### Calculated lattice parameter a and band gap of crystals of space group I-4 that contain arsenic

Listed here are 6 crystals of space group I-4 that contain arsenic with their lattice parameter a and band gap. The values were calculated with PBE, using the unnamed plane-wave code. The mean atomic mass requires no calculation beyond the formula itself.

| crystal | mean atomic mass (u) | a (Å) | band gap (eV) |
|---|---|---|---|
| Zn2SiGeAs4 | 66.40 | 5.7079 | 0.402 |
| CrAsO4 | 31.82 | 5.6717 | 0.000 |
| BAsO4 | 24.95 | 4.5774 | 4.455 |
| AlAsO4 | 27.65 | 5.1730 | 4.376 |
| ScAsO4 | 30.65 | 5.7703 | 4.633 |
| AsPS4 | 39.02 | 5.9702 | 0.993 |

Crystals with a larger lattice parameter a tend to have a higher mean atomic mass as well, although the relation is not strict. Compared with Zn2SiGeAs4, ScAsO4 has the larger lattice parameter a (5.7703 Å against 5.7079 Å) and yet the lower mean atomic mass (30.65 u against 66.40 u). The lattice parameter a ranges from 4.5774 Å for BAsO4 to 5.9702 Å for AsPS4. Although the lattice parameter a of Zn2SiGeAs4 (5.7079 Å) is close to that of CrAsO4 (5.6717 Å), the mean atomic mass is 66.40 u for the one and 31.82 u for the other.